Here are 14 crystals that contain germanium with their mean nearest-neighbour distance and maximum zone-centre phonon frequency without LO shift. Every value was computed with rigid-ion Morse, and the runs were done in LAMMPS 22 Jul 2025.

```
crystal,structure,mean nearest-neighbour distance (Å),"max. phonon at Γ, no LO shift (cm⁻¹)"
Ba2GeO4,I4/mmm,2.15,676
Mg2GeSnO6,C2/m,1.98,828
Mg2GeO4,I-42d,1.80,873
Mg2GeO4,spinel,1.84,878
ZrGeO4,P2_12_12,1.90,922
SiGeSn2O8,Immm,1.87,940
MgGe3O7,C2,1.76,959
Zr3GeO8,Immm,1.99,1000
Li4Zr2SiGeO10,P-4m2,1.86,1006
ZrSi2GeO8,Cmm2,1.85,1025
TiGe2O6,C222,1.72,1038
GeO2,P6_222,1.71,1048
ZrGe2O6,C222,1.75,1058
Si2GeO6,C222,1.62,1078
```

- The maximum zone-centre phonon frequency without LO shift spans from 676 cm⁻¹ for Ba2GeO4 up to 1078 cm⁻¹ for Si2GeO6.
- As a rule, though not without exceptions, a crystal with a higher maximum zone-centre phonon frequency without LO shift in this table has a smaller mean nearest-neighbour distance.
- An exception to this trend shows up with Zr3GeO8 and Mg2GeO4 (I-42d). Although Zr3GeO8 has the higher maximum zone-centre phonon frequency without LO shift of the two (1000 cm⁻¹ against 873 cm⁻¹), its mean nearest-neighbour distance is larger, at 1.99 Å against 1.80 Å.
- We also see an exception in ZrSi2GeO8 compared with MgGe3O7. At 1025 cm⁻¹, ZrSi2GeO8 has a higher maximum zone-centre phonon frequency without LO shift than MgGe3O7 (959 cm⁻¹), but a larger mean nearest-neighbour distance (1.85 Å against 1.76 Å).